Results for crystals of space group P6_3/mmc: minimum optical phonon frequency, elastic constant C11, mean nearest-neighbour distance and formation energy

This table gives calculated values of the minimum optical phonon frequency, elastic constant C11, mean nearest-neighbour distance and formation energy for 13 crystals of space group P6_3/mmc. All values come from PET-MAD-S 1.6 calculations run in UPET 0.3.1.

| crystal | min. optical phonon at Γ (cm⁻¹) | C11 (GPa) | mean nearest-neighbour distance (Å) | formation energy (eV/atom) |
|---|---|---|---|---|
| ThCd3 | 19.4 | 7 | 3.1498 | -0.19 |
| K2LiAs | 55.4 | 35 | 3.1117 | -0.56 |
| BaZrTe3 | -46.0 | 52 | 3.0985 | -1.43 |
| Li2MgGa | 57.5 | 74 | 2.6812 | -0.19 |
| BaZrS3 | -50.1 | 76 | 2.7402 | -2.11 |
| NaAuSe | 27.0 | 101 | 2.7938 | -0.65 |
| GaInS3 | -142.7 | 114 | 2.4618 | -0.67 |
| AlInS3 | -70.5 | 123 | 2.4312 | -0.94 |
| IrRuGe | -32.1 | 203 | 2.5387 | 0.09 |
| Zr3C2 | -27.3 | 279 | 2.2791 | -0.81 |
| Zr2RuC | 56.8 | 304 | 2.4350 | -0.60 |
| Ta4SiC3 | 44.8 | 310 | 2.2628 | -0.69 |
| V4SiC3 | 69.7 | 399 | 2.0990 | -0.61 |

Of all crystals in the table, V4SiC3 has the highest elastic constant C11 (399 GPa), and ThCd3 has the lowest elastic constant C11 (7 GPa). As a tendency, a crystal with a higher elastic constant C11 has a smaller mean nearest-neighbour distance. NaAuSe and Li2MgGa go against this tendency. The elastic constant C11 is 101 GPa for NaAuSe and 74 GPa for Li2MgGa, so it is higher for NaAuSe, but the mean nearest-neighbour distance of NaAuSe is larger: 2.7938 Å compared with 2.6812 Å. On average, the elastic constant C11 is 323 GPa for the 4 crystals that contain carbon. For the remaining crystals it is 87 GPa. In the phonon table, a negative frequency stands for an imaginary one. An imaginary frequency means that the structure is not stable in this form.